Table of density and mean nearest-neighbour distance for crystals that contain silicon

Using MS2 in VASP, we calculate the density and mean nearest-neighbour distance for each of 7 crystals that contain silicon. The table shows the values.

<table>
<tr><th>crystal</th><th>structure</th><th>density (g/cm³)</th><th>mean nearest-neighbour distance (Å)</th></tr>
<tr><td>Ti2TaPtSi4</td><td>Pmmm</td><td>8.3</td><td>2.53</td></tr>
<tr><td>SiSn</td><td>Ama2</td><td>4.5</td><td>2.49</td></tr>
<tr><td>Si3GeSn2</td><td>Imm2</td><td>4.3</td><td>2.48</td></tr>
<tr><td>TiW2Si2C5</td><td>R3m</td><td>7.5</td><td>1.94</td></tr>
<tr><td>Zr2HfSiO8</td><td>C2/m</td><td>6.3</td><td>1.91</td></tr>
<tr><td>Si2GeO6</td><td>C2</td><td>3.2</td><td>1.63</td></tr>
<tr><td>SiO2</td><td>P3_121</td><td>2.6</td><td>1.61</td></tr>
</table>

- Sorting the rows by density shows that the mean nearest-neighbour distance mostly grows along with it, so a higher density tends to mean a larger mean nearest-neighbour distance.
- TiW2Si2C5 and SiSn go against this tendency. The density of TiW2Si2C5 is higher (7.5 g/cm³ against 4.5 g/cm³), yet its mean nearest-neighbour distance is smaller (1.94 Å against 2.49 Å).
- The tendency fails for Zr2HfSiO8 and Si3GeSn2 too. Here Zr2HfSiO8 reaches the higher density (6.3 g/cm³ against 4.3 g/cm³), and yet the mean nearest-neighbour distance of Zr2HfSiO8 is smaller than that of Si3GeSn2, at 1.91 Å compared with 2.48 Å.
- The density is highest for Ti2TaPtSi4, at 8.3 g/cm³, and lowest for SiO2, at 2.6 g/cm³.